Calculated Poisson's ratio, shear modulus and longitudinal speed of sound of crystals of space group C2/m that contain ruthenium

Listed: Poisson's ratio, shear modulus and longitudinal speed of sound of 10 crystals of space group C2/m that contain ruthenium. All values were calculated with PET-OMat-S in UPET.

| crystal | Poisson's ratio | shear modulus (GPa) | longitudinal speed of sound (km/s) |
|---|---|---|---|
| Ru3OsP8 | 0.2181 | 133.8 | 7.32 |
| Co4RuSi10 | 0.3280 | 61.0 | 6.78 |
| Co3RuSi8 | 0.3594 | 48.7 | 6.57 |
| Rh2Ru5 | 0.2473 | 170.8 | 6.47 |
| CoIr2Ru3 | 0.2257 | 184.5 | 5.84 |
| CoNi2Ru | 0.2829 | 101.6 | 5.82 |
| Ru3OsAs8 | 0.2325 | 101.4 | 5.76 |
| Co4Ru | 0.2515 | 96.0 | 5.46 |
| Ru2PbAs2H2O10 | 0.3171 | 35.9 | 4.82 |
| Ru3OsSb8 | 0.2488 | 71.0 | 4.78 |

Of all entries, the shear modulus is highest for CoIr2Ru3, at 184.5 GPa, and lowest for Ru2PbAs2H2O10, at 35.9 GPa. A tendency is seen for the shear modulus to be lower in crystals whose Poisson's ratio is higher. CoNi2Ru and Ru3OsSb8 run against this. CoNi2Ru has the higher Poisson's ratio (0.2829 against 0.2488), but its shear modulus, 101.6 GPa, is higher than the 71.0 GPa of Ru3OsSb8.